## A table of crystals that contain gallium with their band gaps

We consider 11 crystals that contain gallium. Their band gaps, given in the table, are results of HSE06 calculations carried out in the unnamed plane-wave code. It should be mentioned that the crystal structures had been relaxed with PBE before these values were calculated. The mean atomic mass in the table is not a result of the calculations. It follows directly from the chemical formula.

```json
[
  {"crystal": "GaIn2As2N", "structure": "Imm2", "mean atomic mass (u)": 77, "band gap (eV)": 0.000},
  {"crystal": "GaInAsP", "structure": "P-4m2", "mean atomic mass (u)": 73, "band gap (eV)": 0.999},
  {"crystal": "Al2Ga2As3P", "structure": "R3m", "mean atomic mass (u)": 56, "band gap (eV)": 1.799},
  {"crystal": "Al2Ga2As3N", "structure": "R3m", "mean atomic mass (u)": 54, "band gap (eV)": 0.000},
  {"crystal": "GaN", "structure": "WC type", "mean atomic mass (u)": 42, "band gap (eV)": 0.000},
  {"crystal": "GaN", "structure": "P6_3/mmc", "mean atomic mass (u)": 42, "band gap (eV)": 2.328},
  {"crystal": "GaN", "structure": "zinc blende", "mean atomic mass (u)": 42, "band gap (eV)": 2.756},
  {"crystal": "Al5GaP6", "structure": "P31m", "mean atomic mass (u)": 33, "band gap (eV)": 2.463},
  {"crystal": "GaAlN2", "structure": "R-3m", "mean atomic mass (u)": 31, "band gap (eV)": 3.501},
  {"crystal": "Sc2Al3GaN6", "structure": "C2/m", "mean atomic mass (u)": 27, "band gap (eV)": 2.968},
  {"crystal": "ScAl2GaO6", "structure": "P-3m1", "mean atomic mass (u)": 26, "band gap (eV)": 4.883}
]
```

The 4 crystals that contain arsenic have a mean band gap of 0.700 eV, the others one of 2.700 eV. On the whole, crystals with a larger band gap have a lower mean atomic mass.

The tendency does not hold in every case. Compare Al2Ga2As3P and GaN (WC type): the former has the larger band gap (1.799 eV against 0.000 eV), but its mean atomic mass is higher (56 u against 42 u). GaInAsP and Al2Ga2As3N provide another counterexample. With 0.999 eV against 0.000 eV, GaInAsP has the larger band gap of the two, but its mean atomic mass, 73 u, is higher than the value of 54 u for Al2Ga2As3N.